Let us work through a set of 16 crystals of space group P2/m. Their lattice parameter b and density were calculated with the unnamed code at the r2SCAN+D3(BJ) level and are listed below. The mean atomic mass needs no calculation of the electronic structure. The formula is enough to give it.

| crystal | b (Å) | density (g/cm³) | mean atomic mass (u) |
|---|---|---|---|
| NaScZn4N4 | 3.3437 | 5.7 | 39 |
| Al4Se3S3 | 3.5609 | 3.7 | 44 |
| SiSeS | 3.3798 | 3.9 | 46 |
| TiSeS | 3.4584 | 4.3 | 53 |
| ZrTiSe4 | 3.6694 | 5.3 | 76 |
| In4Se3S3 | 3.8769 | 5.4 | 79 |
| Sb4Se3S3 | 3.9524 | 5.2 | 82 |
| TaPtS4 | 3.5094 | 7.0 | 84 |
| ZrTaSn2Se8 | 3.7201 | 6.1 | 95 |
| Sb4Te3S3 | 4.0861 | 5.6 | 97 |
| Hf3TaSe6S2 | 3.6427 | 7.3 | 105 |
| CaCuAuSn2 | 4.3298 | 8.0 | 108 |
| Sb4Te4SeS | 4.1713 | 6.1 | 111 |
| TaPtSe4 | 3.6402 | 8.4 | 115 |
| Bi4Te3S3 | 4.1978 | 7.1 | 131 |
| TaPtTe4 | 3.8782 | 8.9 | 148 |

Reading down the density column, TaPtTe4 has the highest value at 8.9 g/cm³, and Al4Se3S3 has the lowest at 3.7 g/cm³. Comparing the columns, crystals with a higher mean atomic mass mostly have a higher density as well.

A departure from this is found for Sb4Se3S3 and NaScZn4N4. Although the mean atomic mass of Sb4Se3S3 is higher (82 u versus 39 u), its density is lower (5.2 g/cm³ versus 5.7 g/cm³). Although its atoms are heavier, Sb4Se3S3 is the less dense of the two, because they take up more room: 26.137 Å³ per atom against 11.165 Å³ for NaScZn4N4.